## Computed maximum shift of a host atom and defect formation energy for a set of point defects in crystals that contain aluminium

The maximum shift of a host atom and defect formation energy in this table belong to 8 point defects in crystals that contain aluminium and result from calculations with PET-OMAD-S in UPET.

| crystal | crystal structure | defect | max. shift of a host atom (Å) | defect formation energy (eV) |
|---|---|---|---|---|
| TaNbAl6 | C2/m | Al vacancy (next to 8 Al, 2 Nb and 2 Ta), cell of 23 atoms | 0.050 | 1.98 |
| Al2BiSb | Pm | Sb vacancy (site 1 of 3), cell of 23 atoms | 0.812 | 3.07 |
| InAlN2 | R3m | N vacancy (next to 1 Al and 3 In), cell of 27 atoms | 0.213 | 1.08 |
| Al2SbAs | R3m | Al vacancy (next to 3 As and 1 Sb), +1.5% biaxial strain in the (0001) plane, cell of 51 atoms | 0.659 | 2.86 |
| Al5Mo | R-3c | Mo-on-Al antisite (next to 10 Al and 2 Mo), cell of 48 atoms | 0.129 | 2.03 |
| Al2Cu | I4/mcm | Al vacancy, cell of 23 atoms | 0.126 | 1.18 |
| LaAl3Au | I4mm | Au vacancy, cell of 24 atoms | 0.174 | 2.25 |
| AlGa5Sb6 | C222 | Ga vacancy (site 3 of 3), cell of 23 atoms | 0.367 | 2.17 |

Sort the table by maximum shift of a host atom, and the defect formation energy mostly increases along with it. The tendency breaks for the N vacancy in InAlN2 and the Al vacancy in TaNbAl6. With 0.213 Å against 0.050 Å, the maximum shift of a host atom of the N vacancy in InAlN2 is larger, yet its defect formation energy (1.08 eV) is lower than that of the Al vacancy in TaNbAl6 (1.98 eV). The defect formation energy ranges from 1.08 eV for the N vacancy in InAlN2 up to 3.07 eV for the Sb vacancy in Al2BiSb. Averaged over the 3 crystals that contain antimony, the defect formation energy comes to 2.70 eV. The other crystals give a mean of 1.70 eV.

We treat the defects as neutral and take the pure elements as the source and sink for added or removed atoms.